Calculations with r2SCAN, run in the unnamed plane-wave code, provide the shear modulus, transverse speed of sound and volume per atom of the 16 crystals that contain niobium below. The calculations do not produce the mean atomic mass. The formula alone determines it. Such calculations do not reveal whether each of these crystals can be made. A few of them exist only on paper.

\begin{tabular}{lrrrrr}
\hline
crystal & structure & shear modulus (GPa) & transverse speed of sound (km/s) & mean atomic mass (u) & volume per atom (Å³) \\
\hline
LiNbO3 & R-3 & 40.8 & 3.0 & 29.6 & 11.137 \\
NbAlC2 & P3m1 & 59.1 & 3.5 & 36.0 & 12.507 \\
LuNbSi2O8 & I-4m2 & 105.3 & 4.3 & 37.7 & 10.842 \\
NbO2 & rutile & 103.6 & 4.2 & 41.6 & 11.771 \\
LiTaNbAgO6 & R3 & 53.6 & 2.8 & 48.5 & 11.624 \\
TiNbAl2 & P4/mmm & 74.0 & 3.9 & 48.7 & 16.401 \\
Zr2NbCN2 & P3m1 & 172.3 & 4.8 & 52.6 & 11.862 \\
Ba2NbRuO6 & Fm-3m & 76.3 & 3.3 & 56.5 & 13.302 \\
NbV5Ni2 & P-4m2 & 96.8 & 3.6 & 58.1 & 13.122 \\
Ta2NbSiC4 & P3m1 & 88.0 & 3.2 & 66.4 & 13.134 \\
TaNbN2 & P-6m2 & 244.2 & 4.6 & 75.5 & 10.624 \\
NbGe2 & I4/mmm & 124.6 & 3.9 & 79.4 & 16.265 \\
NbAs & NiAs type & 61.6 & 2.8 & 83.9 & 17.824 \\
TaNbP2 & P-6m2 & 125.5 & 3.8 & 84.0 & 15.902 \\
Hf2Nb4C3 & C2/m & 111.0 & 3.4 & 85.0 & 14.769 \\
NbMo & Cmme & 76.3 & 2.9 & 94.4 & 16.718 \\
\hline
\end{tabular}

Of all entries, TaNbN2 has the highest shear modulus (244.2 GPa) and LiNbO3 the lowest shear modulus (40.8 GPa). Crystals with a higher shear modulus tend to have a higher transverse speed of sound as well, though not in every case. Hf2Nb4C3 runs against this trend. Its shear modulus is higher than that of TiNbAl2 (111.0 GPa against 74.0 GPa), yet its transverse speed of sound is lower (3.4 km/s against 3.9 km/s).